Below are the band gap, ionisation energy and electron affinity of 14 films with (100) faces. All values come from calculations with HSEsol in VASP 6.6.1. The crystal structures were relaxed beforehand with PBE.

```
crystal        crystal structure             film  band gap (eV)  ionisation energy (eV)  electron affinity (eV)
Al2O3(100)                  C2/m           17.4 Å            6.0                     8.2                    2.26
ZrGeO4(100)                I-4m2            3.9 Å            4.8                     9.0                    4.23
HfTiO4(100)              P-42_1m            9.5 Å            4.5                     8.7                    4.19
ZrTiO4(100)                I-4m2            5.9 Å            4.1                     7.8                    3.67
HfNF(100)                 Pmn2_1            6.6 Å            3.2                     5.6                    2.41
TiBrCl(100)               P4/nmm           11.5 Å            2.8                     5.9                    3.07
CaHfTeO2(100)               I4mm            3.8 Å            2.4                     4.9                    2.45
In2TeS(100)               Pmn2_1            8.5 Å            1.8                     5.9                    4.10
Si2Ge3Sn(100)              I-4m2  8.2 Å, H-capped            1.5                     4.8                    3.35
AlGa2As3(100)              I-4m2           10.2 Å            1.4                     5.5                    4.10
RbCuTe(100)               P4/nmm            4.7 Å            1.3                     3.0                    1.71
CuBiSeO(100)              P4/nmm            4.0 Å            1.2                     4.6                    3.41
InTe(100)                 I4/mcm            4.3 Å            1.1                     5.4                    4.29
GaInSbAs(100)               Pmm2           19.7 Å            0.7                     5.0                    4.27
```

The ionisation energy ranges from 3.0 eV for RbCuTe(100) to 9.0 eV for ZrGeO4(100). There is a general trend in the table. When the ionisation energy is higher, the band gap is in most cases larger as well. Compare AlGa2As3(100) with CaHfTeO2(100): the ionisation energy is higher for AlGa2As3(100) (5.5 eV) than for CaHfTeO2(100) (4.9 eV), while the band gap of AlGa2As3(100) (1.4 eV) is smaller than that of CaHfTeO2(100) (2.4 eV). This is an exception to the tendency. The 6 crystals that contain oxygen have a mean ionisation energy of 7.2 eV. For the others, the mean is 5.1 eV.